Calculated values (r2SCAN, GPAW 26.7.0) of the change in volume per atom, substitution energy, maximum gap near the Fermi level and distance to the site's neighbours are tabulated for 9 point defects in crystals that contain oxygen.

```
crystal	crystal structure	defect	change in volume (%)	substitution energy (eV)	max. gap near the Fermi level (eV)	mean distance to neighbours (Å)
NbAsO5	P4/nmm	Si-doped, cell of 28 atoms	-1.5	-2.86	4.037	1.6317
Zr3GeO8	I-42m	Ta-doped, cell of 24 atoms	-0.4	3.43	3.768	1.9728
Zr3TiO8	I-42m	N-doped, cell of 24 atoms	1.5	5.16	1.910	2.1787
MgZn2O3	R3	In-doped, cell of 24 atoms	3.7	1.37	1.477	2.1103
SnSiO4	P-42_1m	Bi-doped, cell of 24 atoms	3.5	3.97	1.383	2.1565
AlCuO2	R-3m	Zn-doped, cell of 28 atoms	1.0	0.72	1.193	1.9900
MgZnGeO4	Imma	Cu-doped, cell of 28 atoms	-0.1	2.17	0.829	2.0858
ZnCdO2	R3m	Cl-doped, cell of 28 atoms	3.7	1.30	0.374	2.5265
ZnCd3O4	P-43m	Mg-doped, cell of 32 atoms	0.1	-2.47	0.311	1.9815
```

The distance to the site's neighbours ranges from 1.6317 Å for Si-doped NbAsO5 to 2.5265 Å for Cl-doped ZnCdO2. Crystals with a larger distance to the site's neighbours mostly have a larger change in volume per atom as well. Against the tendency, the change in volume per atom of N-doped Zr3TiO8 is smaller than that of In-doped MgZn2O3 (1.5 % against 3.7 %), although N-doped Zr3TiO8 has the larger distance to the site's neighbours (2.1787 Å against 2.1103 Å). A clear difference in the change in volume per atom (3.7 % against −0.1 %) is found between In-doped MgZn2O3 and Cu-doped MgZnGeO4, despite almost equal distances to the site's neighbours (2.1103 Å against 2.0858 Å).